The table below lists the longitudinal speed of sound and transverse speed of sound of 12 crystals that contain nitrogen. All values were calculated with PET-OMat-S in UPET.

```
crystal           longitudinal speed of sound (km/s)  transverse speed of sound (km/s)
B3PN2 (I-4m2)                                 12.691                             7.920
Y2Sc5InN8 (Pm)                                 8.048                             4.824
TaNb4N5 (Amm2)                                 8.062                             4.787
NbMoN2 (P-3m1)                                 8.221                             4.751
Sc2HfN3 (P-3m1)                                7.609                             4.665
HfV5N6 (P-6m2)                                 8.093                             4.442
TiTa2NbN4 (Pmm2)                               7.397                             4.420
SrMgZnN2 (P2/m)                                6.357                             3.831
V2PN (R-3m)                                    7.510                             3.615
Sc2Ga2InN5 (R3m)                               6.913                             3.603
Ge3Sn3N8 (R3)                                  5.745                             3.057
Hf3W3CN5 (P3m1)                                5.555                             2.850
```

As a rule, crystals with a higher transverse speed of sound also have a higher longitudinal speed of sound, though the rule does not hold in every case. Y2Sc5InN8 does not follow this pattern. Its transverse speed of sound of 4.824 km/s is higher than the 4.751 km/s of NbMoN2, yet its longitudinal speed of sound, 8.048 km/s, is lower than that of NbMoN2 (8.221 km/s). The transverse speed of sound spans a range from 2.850 km/s for Hf3W3CN5 up to 7.920 km/s for B3PN2. These are the lowest and highest values in the table.